## Mean nearest-neighbour distance, band gap and density for crystals of space group P-4m2 that contain sulfur

For 17 crystals of space group P-4m2 that contain sulfur, the table lists mean nearest-neighbour distance, band gap and density as calculated at the r2SCAN level in the unnamed plane-wave code.

```
crystal,mean nearest-neighbour distance (Å),band gap (eV),density (g/cm³)
Hg2TeS,2.66,0.00,7.61
ZnHgTeS,2.53,0.29,6.54
CdHgTeS,2.65,0.15,6.48
Cd2TeS,2.64,0.93,5.32
ZnPbS2,2.49,0.90,5.29
Zn3HgS4,2.37,1.56,5.18
CuInS2,2.36,0.32,4.74
Zr2HfTiS8,2.50,0.59,4.58
CdZnS2,2.40,1.93,4.50
ZnCuS2,2.27,0.00,4.36
Li2CuAgS2,2.48,0.56,4.29
Ga3CuP2S2,2.32,1.07,4.26
ZnSnS2,2.47,0.24,4.02
ZrTiS4,2.48,0.48,3.78
BeCuS2,2.14,0.00,3.60
MgCdS2,2.48,2.63,3.48
Be2SeS,2.15,2.98,3.40
```

The density ranges from 3.40 g/cm³ for Be2SeS to 7.61 g/cm³ for Hg2TeS. Where the density is higher, the mean nearest-neighbour distance tends to be larger too. The tendency does not hold for ZnCuS2 and MgCdS2. Although ZnCuS2 has the higher density, 4.36 g/cm³ compared with 3.48 g/cm³, its mean nearest-neighbour distance of 2.27 Å is smaller than the 2.48 Å of MgCdS2. The 4 crystals that contain tellurium have a mean density of 6.49 g/cm³, against 4.27 g/cm³ for the others.